Below are the minimum optical phonon frequency, maximum zone-centre phonon frequency without LO shift and volume per atom of 9 crystals that contain zirconium. All values come from PET-MAD-S 1.6 calculations run in UPET 0.3.1.

| crystal | min. optical phonon at Γ (cm⁻¹) | max. phonon at Γ, no LO shift (cm⁻¹) | volume per atom (Å³) |
|---|---|---|---|
| ZrV3N4 (I4/mmm) | −195.3 | 634.22 | 9.6 |
| ZrTiN2 (P-6m2) | 206.0 | 676.11 | 10.8 |
| Zr2CN (P-3m1) | 169.5 | 673.06 | 12.5 |
| Ba2ZrTiO6 (P4mm) | 92.5 | 740.81 | 13.9 |
| Zr2RuN (P6_3/mmc) | 53.4 | 469.48 | 15.2 |
| Zr3C2 (P6_3/mmc) | −27.3 | 582.69 | 16.0 |
| ZrHfNb2Si4 (Pmmm) | −115.0 | 360.15 | 16.9 |
| Zr5Ge3PbC3 (P3m1) | −28.4 | 636.45 | 20.9 |
| Sr2ZrAs4C (C2/m) | −370.1 | 246.38 | 21.7 |

Of all the crystals listed, ZrTiN2 has the highest minimum optical phonon frequency at 206.0 cm⁻¹, while Sr2ZrAs4C has the lowest at −370.1 cm⁻¹. Broadly speaking, the crystals whose minimum optical phonon frequency is higher are also the ones whose maximum zone-centre phonon frequency without LO shift is higher. One exception is Zr2RuN compared with ZrV3N4: Zr2RuN has the higher minimum optical phonon frequency of the two (53.4 cm⁻¹ against −195.3 cm⁻¹), yet its maximum zone-centre phonon frequency without LO shift is lower (469.48 cm⁻¹ against 634.22 cm⁻¹).

A negative entry in the phonon frequencies above marks an imaginary frequency. Where one appears, the structure is not stable as given.